Density, Young's modulus, heat capacity at 300 K and Debye temperature calculated for crystals of space group R-3 that contain fluorine

We calculated the density, Young's modulus, heat capacity at 300 K and Debye temperature of 6 crystals of space group R-3 that contain fluorine with PBEsol in Quantum ESPRESSO. The results are collected in the table.

| crystal | density (g/cm³) | Young's modulus (GPa) | isobaric heat capacity at 300 K (J/(K·mol of atoms)) | elastic Debye temperature (K) |
|---|---|---|---|---|
| CdPtF6 | 6.31 | 39 | 20.93 | 215 |
| ZnPdF6 | 4.85 | 65 | 20.91 | 335 |
| GaInF6 | 4.67 | 65 | 21.23 | 349 |
| CdSnF6 | 4.67 | 33 | 21.59 | 233 |
| AlInF6 | 4.11 | 70 | 20.41 | 397 |
| AlGaF6 | 3.82 | 107 | 19.92 | 531 |

The Debye temperature and the density tend to run in opposite directions: a higher Debye temperature usually comes with a lower density. ZnPdF6 does not follow this tendency: its Debye temperature is higher than that of CdSnF6 (335 K compared with 233 K), yet its density is higher (4.85 g/cm³ compared with 4.67 g/cm³). The highest density belongs to CdPtF6 (6.31 g/cm³). The lowest belongs to AlGaF6 (3.82 g/cm³).